For 10 crystals of space group I-42m that contain sulfur, we calculated the lattice parameter a, formation energy, net spin moment per atom and density with PBEsol, using VASP 6.6.1. The results are collected in the table below.

```
crystal,a (Å),formation energy (eV/atom),net moment per atom (μB),density (g/cm³)
Na2FeSnS4,7.7328,-0.64,0.00,3.0
MnAg2GeS4,6.9478,-0.16,0.62,5.4
MnCu2PbS4,5.5668,-0.36,0.38,5.4
MnAg2SnS4,5.5629,-0.31,0.62,4.8
MnAu2GeS4,5.4675,-0.16,0.61,6.4
HfMnCu2S4,5.4047,-0.74,0.62,5.2
FeCu2SnS4,5.3835,-0.35,0.47,4.7
CoCu2SnS4,5.3422,-0.34,0.33,4.8
TiMnCu2S4,5.3206,-0.70,0.62,4.0
MnCu2PtS4,5.2381,-0.29,0.20,6.1
```

MnAu2GeS4 and TiMnCu2S4 have nearly the same net spin moment per atom, 0.61 μB and 0.62 μB, but clearly different densities, 6.4 g/cm³ and 4.0 g/cm³. Sorting the crystals by net spin moment per atom does not bring any clear order into their densities. The 7 crystals that contain manganese have a mean net spin moment per atom of 0.52 μB, the others one of 0.27 μB.